**Calculated longitudinal speed of sound, Young's modulus and transverse speed of sound for crystals of space group Cm**

Computed values of the longitudinal speed of sound, Young's modulus and transverse speed of sound are given for 12 crystals of space group Cm. We used PBEsol within VASP.

```
crystal        longitudinal speed of sound (km/s)  Young's modulus (GPa)  transverse speed of sound (km/s)
Cd2TeSe                                       3.3                     38                               1.6
Na2ZnSnSe3S                                   3.4                     30                               1.6
GaAgHg2SeS3                                   3.6                     48                               1.6
Cd4TeSeS2                                     3.7                     41                               1.7
Mg2TeSe                                       4.0                     34                               1.9
Rb2IBrO6                                      3.2                     38                               1.9
Ga4Te2SeS3                                    3.4                     46                               2.0
Mg6BiAs3                                      4.2                     53                               2.2
Ga5Sb4As                                      4.2                     81                               2.4
Al2GaIn3As3P3                                 5.1                     91                               2.8
AlGaInP3                                      5.9                    108                               3.3
NaLiSi4N6                                    10.4                    286                               6.2
```

The longitudinal speed of sound spans from 3.2 km/s for Rb2IBrO6 to 10.4 km/s for NaLiSi4N6. In most cases, the crystals with a higher transverse speed of sound also have a higher longitudinal speed of sound. Compare Rb2IBrO6 with GaAgHg2SeS3. The transverse speed of sound is higher for Rb2IBrO6 (1.9 km/s against 1.6 km/s). The longitudinal speed of sound is lower for Rb2IBrO6 (3.2 km/s against 3.6 km/s). The comparison of Ga4Te2SeS3 with Cd4TeSeS2 gives another counterexample. For Ga4Te2SeS3, the transverse speed of sound is 2.0 km/s, and for Cd4TeSeS2, it is 1.7 km/s. Despite the higher transverse speed of sound, Ga4Te2SeS3 has a longitudinal speed of sound of 3.4 km/s, which is lower than the 3.7 km/s of Cd4TeSeS2. The 6 crystals that contain selenium have a mean longitudinal speed of sound of 3.6 km/s. The remaining crystals average 5.5 km/s.

Calculations of this kind do not establish that each crystal can be made. Some of these crystals exist only on paper.